## Layer spacing and mean nearest-neighbour distance of sheets that contain tin, computed values

Listed here are 20 sheets that contain tin together with their layer spacing and mean nearest-neighbour distance, which were computed with SevenNet-l3i5+D3(BJ) using SevenNet 0.13.0.

| crystal | form | layer spacing (Å) | mean nearest-neighbour distance (Å) |
|---|---|---|---|
| Hf2SnS6 | 2 layers | 5.757 | 2.5478 |
| MgSn5O6 | 2 layers | 4.828 | 2.1509 |
| SnSe2 | 3 layers | 6.145 | 2.7284 |
| HfSn2Se5S | 2 layers | 6.047 | 2.6514 |
| Sn2SeS3 | 2 layers | 5.857 | 2.6044 |
| SnSeS | 4 layers | 6.017 | 2.6407 |
| SnPb3O4 | 2 layers | 5.870 | 2.2219 |
| ZnSnSe2 | 3 layers | 7.724 | 2.5546 |
| GeSnBi4Te8 | 2 layers | 13.844 | 3.0275 |
| ZrSn3S8 | 2 layers | 5.695 | 2.5748 |
| Sn3Se2S4 | 2 layers | 5.895 | 2.6099 |
| PtSnSe2S2 | 2 layers | 5.487 | 2.4873 |
| SnSb2Te2Se2 | 2 layers | 13.149 | 2.9213 |
| SnS2 | parallel, S over a deeper S | 5.746 | 2.5822 |
| SnO2 | 3 layers | 4.468 | 2.1183 |
| PtSn2Se2S4 | 2 layers | 5.513 | 2.5160 |
| PtSnTeSeS2 | 2 layers | 5.813 | 2.5416 |
| PtSn2Se5S | 2 layers | 5.740 | 2.5323 |
| PtSnS4 | 2 layers | 5.310 | 2.4436 |
| HfSn3Se8 | 2 layers | 6.096 | 2.7006 |

- Of all the crystals in the table, GeSnBi4Te8 shows the largest mean nearest-neighbour distance (3.0275 Å) and SnO2 the smallest (2.1183 Å).
- The mean nearest-neighbour distance and the layer spacing tend to rise together: where the mean nearest-neighbour distance is larger, the layer spacing is mostly larger too.
- The tendency does not hold for every pair. ZrSn3S8 has the larger mean nearest-neighbour distance (2.5748 Å against 2.2219 Å for SnPb3O4), yet its layer spacing of 5.695 Å is smaller than that of SnPb3O4, at 5.870 Å.
- Another case of this kind is found in SnSeS and ZnSnSe2. At 2.6407 Å, the mean nearest-neighbour distance of SnSeS is larger than the 2.5546 Å of ZnSnSe2, but the layer spacing of SnSeS, 6.017 Å, is smaller than the 7.724 Å of ZnSnSe2.